Calculated maximum zone-centre phonon frequency without LO shift, lattice parameter a, density and formation energy of crystals of space group P3m1 that contain bromine

Calculations with SevenNet-l3i5+D3(BJ) in SevenNet gave the maximum zone-centre phonon frequency without LO shift, lattice parameter a, density and formation energy shown here for 6 crystals of space group P3m1 that contain bromine.

```
crystal  max. phonon at Γ, no LO shift (cm⁻¹)   a (Å)  density (g/cm³)  formation energy (eV/atom)
Sr2I3Br                                 135.2  4.6942              4.2                     -2.0911
Pb2I3Br                                 120.6  4.5286              6.0                     -0.9686
Sn2I3Br                                 145.0  4.4388              5.0                     -0.8559
Ca2I3Br                                 201.2  4.3938              4.0                     -2.0213
CuAgBr2                                 184.4  4.0727              5.4                     -0.3429
Zn2PBr                                  348.4  3.9644              4.3                     -0.4210
```

Crystals with a higher maximum zone-centre phonon frequency without LO shift tend to have a smaller lattice parameter a. Against the trend, Sr2I3Br, although its maximum zone-centre phonon frequency without LO shift (135.2 cm⁻¹) is higher than that of Pb2I3Br (120.6 cm⁻¹), has a lattice parameter a of 4.6942 Å, which is larger than the 4.5286 Å of Pb2I3Br. The largest lattice parameter a in the table belongs to Sr2I3Br (4.6942 Å), the smallest lattice parameter a to Zn2PBr (3.9644 Å).